### Results for crystals that contain germanium: volume per atom and density

For 9 crystals that contain germanium, we calculated the volume per atom and density with PBE, using VASP 6.6.1. The results are collected in the following table. The column with the mean atomic mass needs no calculation, since the formula alone determines it.

| crystal | mean atomic mass (u) | volume per atom (Å³) | density (g/cm³) |
|---|---|---|---|
| Si21GeSn2 (Cmm2) | 37 | 22.86 | 2.7 |
| Si2GeN4 (I-42d) | 26 | 10.34 | 4.2 |
| Si3GeSnC3 (P3m1) | 39 | 14.29 | 4.5 |
| MgZnGe2O6 (Pmc2_1) | 33 | 9.64 | 5.7 |
| ZnAu2GeS4 (I-42m) | 83 | 21.90 | 6.3 |
| GeSn (P2/c) | 96 | 23.90 | 6.6 |
| Cd6SiGeO2 (Imm2) | 81 | 19.72 | 6.8 |
| Zr2Ta2Si3Ge (Pm) | 88 | 17.36 | 8.4 |
| Co2NiIrGe2 (P-4m2) | 86 | 13.56 | 10.5 |

Co2NiIrGe2 has the highest density of all entries (10.5 g/cm³), while Si21GeSn2 has the lowest (2.7 g/cm³). Crystals with a higher density mostly have a higher mean atomic mass as well. This does not hold for Co2NiIrGe2 and GeSn. The density of Co2NiIrGe2 is higher (10.5 g/cm³ against 6.6 g/cm³), but its mean atomic mass of 86 u is lower than the 96 u of GeSn. Why is GeSn the less dense one when its atoms are heavier? Because the volume per atom of GeSn is 23.90 Å³, compared with 13.56 Å³ for Co2NiIrGe2, and this difference outweighs the difference in mass.